Distance to the site's neighbours and change in volume per atom of mercury-doped crystals

For 17 mercury-doped crystals, the distance to the site's neighbours and change in volume per atom were calculated with PET-OMAD-S in UPET 0.3.1. The results are listed in the table below.

| crystal | crystal structure | defect | mean distance to neighbours (Å) | change in volume (%) |
|---|---|---|---|---|
| ScTlS2 | P6_3/mmc | Hg-doped, cell of 32 atoms | 3.185 | 0.056 |
| Ta2GaC | P6_3/mmc | Hg-doped, cell of 32 atoms | 2.987 | 1.138 |
| TiAl10Mo | P312 | Hg-doped, cell of 36 atoms | 2.854 | 1.270 |
| Li4InAgSn2 | R-3m | Hg-doped, cell of 32 atoms | 2.839 | 1.166 |
| ZnCu2SiTe4 | I-42m | Hg-doped, cell of 32 atoms | 2.801 | 1.283 |
| AlMo3 | Pm-3n | Hg-doped, cell of 32 atoms | 2.800 | 0.964 |
| KGa3 | F222 | Hg-doped, cell of 24 atoms | 2.787 | 1.322 |
| AlIn4Sb4As | R3m | Hg-doped, cell of 30 atoms | 2.759 | −0.284 |
| Al2Co | P2/m | Hg-doped, cell of 24 atoms | 2.729 | 1.782 |
| Al4Ga4Sb5As3 | Cm | Hg-doped, cell of 32 atoms | 2.685 | 1.021 |
| GaInSbP | P3m1 | Hg-doped, cell of 36 atoms | 2.676 | −1.000 |
| ZnCdSe2 | R3m | Hg-doped, cell of 28 atoms | 2.663 | 1.671 |
| AlIn2As3 | Imm2 | Hg-doped, cell of 30 atoms | 2.612 | 1.307 |
| AlIn5As3P3 | P3m1 | Hg-doped, cell of 36 atoms | 2.533 | −0.210 |
| AlInP2 | P3m1 | Hg-doped, cell of 36 atoms | 2.531 | 0.926 |
| GaAlP2 | P-4m2 | Hg-doped, cell of 32 atoms | 2.497 | 1.184 |
| Al5B2P7 | Imm2 | Hg-doped, cell of 28 atoms | 2.478 | 0.710 |

The distance to the site's neighbours ranges from 2.478 Å for Hg-doped Al5B2P7 to 3.185 Å for Hg-doped ScTlS2. Sorted by change in volume per atom, the crystals show no systematic order in distance to the site's neighbours. The 5 crystals that contain phosphorus have a mean distance to the site's neighbours of 2.543 Å. For the others the mean is 2.808 Å.